### Results for crystals of space group I4_1md: mean nearest-neighbour distance, birefringence and maximum zone-centre phonon frequency without LO shift

The table below holds the mean nearest-neighbour distance, birefringence and maximum zone-centre phonon frequency without LO shift of 8 crystals of space group I4_1md, obtained from PBEsol calculations performed in VASP 6.6.1.

| crystal | mean nearest-neighbour distance (Å) | birefringence, extraordinary less ordinary index | max. phonon at Γ, no LO shift (cm⁻¹) |
|---|---|---|---|
| SiCO4 | 1.4160 | -0.08 | 2430 |
| HfSiO4 | 1.8079 | 0.07 | 893 |
| SiGeO4 | 1.7906 | 0.07 | 878 |
| TaAlO4 | 1.9084 | 0.03 | 874 |
| SnSiO4 | 1.8126 | 0.08 | 855 |
| HfTiO4 | 1.9646 | 0.17 | 805 |
| ZrTiO4 | 1.9648 | 0.17 | 787 |
| TiSnO4 | 1.9665 | 0.17 | 755 |

Crystals that contain titanium, 3 in number, average 0.17 in birefringence, while the rest average 0.03. A higher birefringence mostly goes with a lower maximum zone-centre phonon frequency without LO shift. The trend does not hold for HfSiO4 and TaAlO4. Although the birefringence of HfSiO4 is higher (0.07 versus 0.03), its maximum zone-centre phonon frequency without LO shift, 893 cm⁻¹, is higher than that of TaAlO4, 874 cm⁻¹.